Results for chlorine-doped crystals: change in volume per atom, distance to the site's neighbours and substitution energy

The table lists the change in volume per atom, distance to the site's neighbours and substitution energy of 13 chlorine-doped crystals, calculated with PBEsol in Quantum ESPRESSO.

```
crystal,crystal structure,defect,change in volume (%),mean distance to neighbours (Å),substitution energy (eV)
AlGaO3,R32,"Cl-doped, cell of 40 atoms",5.1,2.26,6.8
LiNbO2,P6_3/mmc,"Cl-doped, cell of 32 atoms",3.7,2.34,5.4
NbN,WC type,"Cl-doped, cell of 36 atoms",2.3,2.33,4.4
BaZrO3,I4/mcm,"Cl-doped, cell of 30 atoms",3.4,2.49,4.1
Ti3CrN4,P4/mmm,"Cl-doped, cell of 32 atoms",4.2,2.36,3.9
Zr2HfTiO8,Pm,"Cl-doped, cell of 24 atoms",-1.0,2.54,3.6
InCuO2,R-3m,"Cl-doped, cell of 28 atoms",4.7,2.02,2.6
MgZn3O4,P3m1,"Cl-doped, cell of 32 atoms",4.4,2.36,2.5
NbFeO4,Cmmm,"Cl-doped, +2% biaxial strain in the (001) plane, cell of 24 atoms",1.7,2.33,1.7
TiMoC2,R-3m,"Cl-doped, cell of 28 atoms",4.1,2.43,1.2
ZrSO,P2_13,"Cl-doped, cell of 24 atoms",0.2,2.91,0.6
KBr,CsCl type,"Cl-doped, cell of 32 atoms",-0.8,3.34,-0.2
Pb2SeS,P4/mmm,"Cl-doped, +0.75% biaxial strain in the (001) plane, cell of 32 atoms",0.0,3.08,-0.3
```

The distance to the site's neighbours tended to be smaller where the change in volume per atom was larger, with some exceptions. An exception was Cl-doped TiMoC2, whose change in volume per atom of 4.1 % exceeded the 1.7 % of Cl-doped NbFeO4, while its distance to the site's neighbours of 2.43 Å was larger than the 2.33 Å of Cl-doped NbFeO4. Among these crystals, the distance to the site's neighbours reached its maximum of 3.34 Å for Cl-doped KBr and its minimum of 2.02 Å for Cl-doped InCuO2.

All defects were neutral, and their energies refer to atoms exchanged with the pure elements.